For 6 point defects in crystals that contain sulfur, outward shift of the neighbours, maximum gap near the Fermi level and maximum shift of a host atom were calculated with PBE+D3(BJ) using GPAW 26.7.0. The results are given below.

| crystal | crystal structure | defect | mean outward shift of neighbours (Å) | max. gap near the Fermi level (eV) | max. shift of a host atom (Å) |
|---|---|---|---|---|---|
| ZrHfS4 | P2/m | Zr vacancy, cell of 23 atoms | -0.1 | 0.996 | 0.90 |
| GeS2 | P4_2/nmc | Ge-on-S antisite, cell of 24 atoms | -0.1 | 0.607 | 0.43 |
| GaInS2 | P-3m1 | S-on-Ga antisite, +0.75% biaxial strain in the (0001) plane, cell of 32 atoms | 0.1 | 0.834 | 0.65 |
| Ga3Se2S | Cm | Se vacancy (site 3 of 4), cell of 35 atoms | -0.3 | 0.436 | 0.37 |
| Mo2SeS3 | Pmn2_1 | S-on-Se antisite, cell of 24 atoms | 0.0 | 0.768 | 0.02 |
| W2Mo2TeS7 | P3m1 | W vacancy (site 1 of 2), cell of 35 atoms | 0.0 | 0.371 | 0.32 |

The data show a tendency for maximum gap near the Fermi level to increase with maximum shift of a host atom: entries with a larger maximum shift of a host atom mostly have a larger maximum gap near the Fermi level. The Se vacancy in Ga3Se2S and the S-on-Se antisite in Mo2SeS3 do not follow this tendency. The Se vacancy in Ga3Se2S has the larger maximum shift of a host atom (0.37 Å against 0.02 Å), but its maximum gap near the Fermi level is smaller (0.436 eV against 0.768 eV). The largest maximum gap near the Fermi level in the table belongs to the Zr vacancy in ZrHfS4 (0.996 eV), the smallest to the W vacancy in W2Mo2TeS7 (0.371 eV).